### Band gap and mean nearest-neighbour distance across a set of crystals that contain bromine

Here are the band gap and mean nearest-neighbour distance I got for 13 crystals that contain bromine. All values were calculated in SIESTA with PBE+D3.

| crystal | structure | band gap (eV) | mean nearest-neighbour distance (Å) |
|---|---|---|---|
| KBr | rock salt | 4.5 | 3.3235 |
| MgBr2 | CdI2 type | 4.4 | 2.6996 |
| H4BrN | P-43m | 4.4 | 1.2804 |
| KLiBr2 | P4/mmm | 4.1 | 3.0866 |
| LaBrCl2 | Pm | 3.5 | 2.9956 |
| K2SrH2Br2 | P4/mmm | 3.0 | 2.8571 |
| CdBiBrO2 | P2_1/m | 2.6 | 2.3310 |
| CdIBr | P3m1 | 2.2 | 2.9035 |
| Cs2SnPbBr5Cl | Amm2 | 0.9 | 3.0999 |
| K2SnPbBr6 | P4/mmm | 0.9 | 3.1492 |
| Mg4As2BrCl | P2/m | 0.6 | 2.7313 |
| Mg2PBr | R3m | 0.5 | 2.5121 |
| Bi2IBr | Cm | 0.3 | 3.0375 |

There was no clear trend between the band gap and the mean nearest-neighbour distance in this set. PBE+D3 usually gives band gaps below those found in measurements.